Computed mean nearest-neighbour distance and Fermi velocity for a set of crystals of three elements

In what follows, 11 crystals of three elements are compared by their mean nearest-neighbour distance and Fermi velocity, all calculated with r2SCAN in VASP.

| crystal | mean nearest-neighbour distance (Å) | mean Fermi velocity (×10⁵ m/s) |
|---|---|---|
| Li2AgAu (Heusler) | 2.6949 | 10.194 |
| CaCdPt2 (Heusler) | 2.9043 | 7.163 |
| Fe2PtPb (F-43m) | 2.7498 | 5.240 |
| BaTaSe2 (P-6m2) | 2.7698 | 5.170 |
| Zr2SiGe (Pmmm) | 2.7384 | 4.772 |
| TiGaAu2 (Heusler) | 2.7821 | 4.736 |
| AlWMo (I4mm) | 2.6869 | 3.728 |
| NbCo2Pt (P4/mmm) | 2.6316 | 3.694 |
| TiAlCo (half-Heusler) | 2.5205 | 3.442 |
| Hf2TaC (Imm2) | 2.3009 | 2.763 |
| Mn2NiCu (R3m) | 2.4104 | 2.467 |

Across the table, the mean nearest-neighbour distance is largest for CaCdPt2 (2.9043 Å) and smallest for Hf2TaC (2.3009 Å). In general, a higher Fermi velocity goes together with a larger mean nearest-neighbour distance, though not in every case. Against this tendency, Li2AgAu has a higher Fermi velocity than TiGaAu2 (10.194 ×10⁵ m/s against 4.736 ×10⁵ m/s) but a smaller mean nearest-neighbour distance (2.6949 Å against 2.7821 Å).